Recorded below are the density, minimum optical phonon frequency and maximum zone-centre phonon frequency without LO shift of 11 crystals that contain lead. Every value was calculated with SevenNet-0 using SevenNet 0.13.0.

```
crystal     structure  density (g/cm³)  min. optical phonon at Γ (cm⁻¹)  max. phonon at Γ, no LO shift (cm⁻¹)
Ca3PbF8         Pm-3m            4.464                            74.66                                   372
Sc4HgPb         P-6m2            6.926                            33.98                                   204
Sr2HfPbO6        Amm2            7.268                           −36.44                                   725
VPb3            Pm-3n           10.415                           −60.04                                   144
HfSnPb2O6        I4mm            9.360                           −68.97                                   760
NbSnPb2O6      P4/mmm            8.533                          −100.14                                   624
Sr3Hf2PbO9      P-3m1            7.330                          −141.84                                   812
K2SnPbF6       P4/mmm            3.933                          −150.20                                   362
CaNbSnPbO6      F-43m            6.679                          −174.32                                   755
Al2SnPbO6         R32            7.219                          −193.14                                   723
Ti2NbPbO6         R32            6.929                          −237.16                                   583
```

The highest density belongs to VPb3 (10.415 g/cm³) and the lowest to K2SnPbF6 (3.933 g/cm³). Between density and maximum zone-centre phonon frequency without LO shift the table reveals no consistent trend. The density hardly separates Sc4HgPb (6.926 g/cm³) from Ti2NbPbO6 (6.929 g/cm³), yet the maximum zone-centre phonon frequency without LO shift does, at 204 cm⁻¹ and 583 cm⁻¹. By convention, imaginary phonon frequencies are entered in the table as negative numbers, and their presence shows that the structure is not stable as modelled. These results do not indicate which of the crystals can be prepared. Some of them have so far existed only on paper.